Crystals that contain oxygen: calculated band gaps

Using vdW-DF-cx in SIESTA, we computed the band gaps of 13 crystals that contain oxygen. The table summarizes what came out. Before these calculations, all structures had been relaxed with rVV10. The mean atomic mass in the table is not a calculated result. It follows directly from the formula.

```
crystal     structure  band gap (eV)  mean atomic mass (u)
LaNbPb2O6        Pmm2          1.854                    74
GeSn3O4            Cm          1.340                    62
WMo3O12            Pm          1.318                    41
Cr3WO12            Pm          1.175                    33
Sc2Ge2O5        P-3m1          0.991                    35
Ge3Sn5O8           Cm          0.818                    59
Lu2Ge2O5        P-3m1          0.743                    64
NbPb2SbO6        Pmm2          0.665                    73
In2Ge2O5        P-3m1          0.272                    51
Zn3GeO4           R3m          0.204                    42
Re3WO12          Pmm2          0.000                    58
MgCd3Sn2O6       P4mm          0.000                    58
Cu3GeO4            Cm          0.000                    41
```

In this table, band gap and mean atomic mass show no clear relation to each other. With almost equal band gap, 1.340 eV for GeSn3O4 and 1.318 eV for WMo3O12, the two crystals still differ clearly in mean atomic mass, at 62 u and 41 u.